Crystals that contain sulfur: density, formation energy and mean nearest-neighbour distance

Here are density, formation energy and mean nearest-neighbour distance for 10 crystals that contain sulfur. None of these are measured. They were calculated with PET-OMat-S in UPET. Unlike the other columns, the mean atomic mass is not computed. The formula gives it.

| crystal | structure | mean atomic mass (u) | density (g/cm³) | formation energy (eV/atom) | mean nearest-neighbour distance (Å) |
|---|---|---|---|---|---|
| Pb6Se5S | C2/m | 139.18 | 7.826 | -0.56 | 3.0592 |
| SnPb4S5 | R-3m | 110.78 | 6.911 | -0.53 | 2.9787 |
| CdHg3TeSeS2 | Amm2 | 123.11 | 6.776 | -0.23 | 2.6484 |
| Fe2SbAsS2 | P-1 | 62.08 | 6.620 | -0.39 | 2.2837 |
| Y3Au3Se4S2 | R3 | 103.14 | 6.411 | -1.07 | 2.6388 |
| HgPb5S6 | P-6m2 | 119.08 | 6.180 | -0.37 | 2.8550 |
| Pb5TeS4 | I-4m2 | 129.18 | 5.557 | -0.36 | 2.9015 |
| ZnGeS2 | R-3m | 50.53 | 4.569 | -0.35 | 2.6115 |
| ZrTiS4 | P4/nbm | 44.56 | 3.731 | -1.18 | 2.3929 |
| Mg4As2S | P3m1 | 39.87 | 2.395 | -0.56 | 2.4827 |

Pb6Se5S has the highest density, at 7.826 g/cm³. Mg4As2S has the lowest, at 2.395 g/cm³. Compare mean atomic mass and density. In most cases, the crystal with the higher mean atomic mass also has the higher density.

The tendency does not hold for Pb5TeS4 and SnPb4S5. The mean atomic mass is 129.18 u for Pb5TeS4 and 110.78 u for SnPb4S5. The density is 5.557 g/cm³ for Pb5TeS4 and 6.911 g/cm³ for SnPb4S5, so lower for Pb5TeS4. Why is Pb5TeS4 less dense than SnPb4S5? Its atoms are heavier, but they take up more room: 38.604 Å³ per atom, against 26.619 Å³. Density is mean atomic mass divided by volume per atom. The larger volume more than makes up for the higher mass. Compare also HgPb5S6 with Fe2SbAsS2. The mean atomic mass is higher for HgPb5S6 (119.08 u) than for Fe2SbAsS2 (62.08 u). The density of HgPb5S6 (6.180 g/cm³) is nevertheless lower than that of Fe2SbAsS2 (6.620 g/cm³). HgPb5S6 has the heavier atoms, yet it is the less dense of the two. Its atoms simply need more room, with 31.995 Å³ each against 15.573 Å³ in Fe2SbAsS2. Since density is mean atomic mass over volume per atom, nothing else is needed to explain it. The mean density is 7.004 g/cm³ for the 3 crystals that contain selenium, and 5.138 g/cm³ for the others.